The table below holds mean nearest-neighbour distance and elastic constant C44 for 12 crystals of space group R3. All values were calculated with PET-OMat-S+D3(BJ) using UPET.

| crystal | mean nearest-neighbour distance (Å) | C44 (GPa) |
|---|---|---|
| Li2ZrSO6 | 1.774 | 132.86 |
| SnPbI6 | 2.947 | 5.69 |
| Sn3Se4S2 | 2.656 | 8.50 |
| Zr3Si3N8 | 1.806 | 74.14 |
| AlGa7As6P2 | 2.400 | 46.06 |
| TiPbI6 | 2.811 | 6.96 |
| Li2ZrSeO6 | 1.871 | 100.51 |
| TiPbCl6 | 2.414 | 6.50 |
| Y2GaN3 | 2.094 | 62.96 |
| AlGa4InN6 | 1.943 | 88.27 |
| BaHfFe2O6 | 2.058 | 45.13 |
| TiPbBr6 | 2.579 | 6.51 |

Crystals with a larger mean nearest-neighbour distance mostly have a lower elastic constant C44. Exception: Sn3Se4S2 has the larger mean nearest-neighbour distance (2.656 Å vs 2.414 Å for TiPbCl6), but its elastic constant C44 is higher (8.50 GPa vs 6.50 GPa). The mean nearest-neighbour distance of Li2ZrSO6 (1.774 Å) is close to that of Zr3Si3N8 (1.806 Å), but their elastic constant C44 values are 132.86 GPa and 74.14 GPa. Range of elastic constant C44: from 5.69 GPa for SnPbI6 to 132.86 GPa for Li2ZrSO6. Elastic constant C44 along the group: TiPbCl6 6.50 GPa, TiPbBr6 6.51 GPa, TiPbI6 6.96 GPa. Rising at every step.